In the table below, 8 crystals of space group Cmmm are listed together with their mean nearest-neighbour distance and maximum zone-centre phonon frequency without LO shift, which were calculated with PET-OMat-S using UPET. The mean atomic mass is included for reference. It is obtained from the formula, not from the calculations.

| crystal | mean nearest-neighbour distance (Å) | mean atomic mass (u) | max. phonon at Γ, no LO shift (cm⁻¹) |
|---|---|---|---|
| Ag3Au | 2.93 | 130.1 | 157.6 |
| VW3 | 2.68 | 150.6 | 268.8 |
| CrNi5 | 2.46 | 57.6 | 285.5 |
| Al4Ni3Ag | 2.55 | 49.0 | 345.6 |
| YIr2ReSi2 | 2.57 | 119.3 | 456.6 |
| HfTiC | 2.19 | 79.5 | 629.6 |
| Hf3WO8 | 2.08 | 70.6 | 772.8 |
| Ir2RuWO8 | 1.98 | 66.4 | 833.4 |

As a rule, the crystals with the higher maximum zone-centre phonon frequency without LO shift are those with the smaller mean nearest-neighbour distance. YIr2ReSi2 and CrNi5 run against this tendency. Although YIr2ReSi2 has the higher maximum zone-centre phonon frequency without LO shift (456.6 cm⁻¹, compared with 285.5 cm⁻¹ for CrNi5), its mean nearest-neighbour distance of 2.57 Å is larger than the 2.46 Å of CrNi5. Ir2RuWO8 is found to have the highest maximum zone-centre phonon frequency without LO shift in the table (833.4 cm⁻¹), while Ag3Au has the lowest (157.6 cm⁻¹).